### Density of states near the Fermi level, density and volume per atom of crystals that contain nickel

The density of states near the Fermi level, density and volume per atom shown below were computed for 10 crystals that contain nickel using r2SCAN in the unnamed plane-wave code. Unlike the other columns, the mean atomic mass is fixed by the formula and needs no calculation.

```
crystal	DOS within 0.2 eV of the Fermi level (states/eV per atom)	density (g/cm³)	mean atomic mass (u)	volume per atom (Å³)
Al3Ni2Ag3 (P4mm)	0.36	7.5	65.24	14.5
MnCo5Ni2 (I4/mmm)	0.56	8.7	58.37	11.1
Ni3Sn2Sb2 (C2/m)	0.40	8.6	93.86	18.1
NiPdSn2 (P-3m1)	0.47	9.0	100.63	18.5
NiRhRu2 (P3m1)	1.12	11.7	90.94	12.9
Hf3Ni4Si (Pm)	0.52	11.2	99.79	14.8
Ni4Sn2BiSb (I4/mmm)	0.63	9.1	100.37	18.3
NiAgPd4Sn2 (Pmmm)	0.44	10.9	103.71	15.8
NiAuO2 (R-3m)	0.45	10.5	71.92	11.4
Al2Ni3Cu (P4/mmm)	0.50	7.1	48.93	11.4
```

Of all entries, NiPdSn2 shows the largest volume per atom and MnCo5Ni2 the smallest. A higher mean atomic mass generally goes along with a larger volume per atom in this set. Not every pair follows this pattern. Although NiAgPd4Sn2 has a higher mean atomic mass than Ni4Sn2BiSb, 103.71 u versus 100.37 u, its volume per atom of 15.8 Å³ is smaller than that of Ni4Sn2BiSb, which is 18.3 Å³. For the 4 entries that contain tin, the mean volume per atom comes to 17.7 Å³. The other entries average 12.7 Å³. Consider Hf3Ni4Si and Ni4Sn2BiSb: their mean atomic masses nearly coincide (99.79 u and 100.37 u), whereas the volume per atom is 14.8 Å³ for the former and 18.3 Å³ for the latter.